We consider 9 crystals of three elements. Their minimum direct gap and effective hole mass were calculated with SIESTA at the PBEsol+U level and are listed below. The crystal structures had been relaxed with PBE before these calculations. The mean atomic mass is not a result of the calculations. It follows directly from the chemical formula.

| crystal | structure | mean atomic mass (u) | minimum direct gap (eV) | hole mass (mₑ) |
|---|---|---|---|---|
| TiSiO4 | P-3m1 | 23.3 | 3.513 | 1.201 |
| PbTiO3 | I4/m | 60.6 | 2.659 | 1.326 |
| HfPbO3 | I4/m | 86.7 | 2.327 | 1.238 |
| PbZrO3 | I4/m | 69.3 | 2.310 | 1.157 |
| HfTi3O8 | P2/m | 37.5 | 2.203 | 2.066 |
| FeHO2 | Pnma | 22.2 | 1.917 | 1.361 |
| SnPbO3 | I4/m | 74.8 | 1.638 | 3.485 |
| SnSiO4 | P-3m1 | 35.1 | 1.401 | 2.096 |
| HfSn3O8 | P2/m | 55.2 | 1.057 | 1.599 |

- In general, a larger effective hole mass goes together with a smaller minimum direct gap.
- PbTiO3 and PbZrO3 form an exception: with effective hole mass values of 1.326 mₑ and 1.157 mₑ, the minimum direct gap of PbTiO3 (2.659 eV) is larger than that of PbZrO3 (2.310 eV).
- Another case that does not follow the tendency concerns SnPbO3 and HfSn3O8. SnPbO3 has the larger effective hole mass of the two (3.485 mₑ compared with 1.599 mₑ), whereas its minimum direct gap is larger, at 1.638 eV compared with 1.057 eV for HfSn3O8.
- The largest effective hole mass is found for SnPbO3 and the smallest for PbZrO3.
- Averaged over the 3 crystals that contain tin, the effective hole mass is 2.393 mₑ. For the remaining crystals the mean is 1.391 mₑ.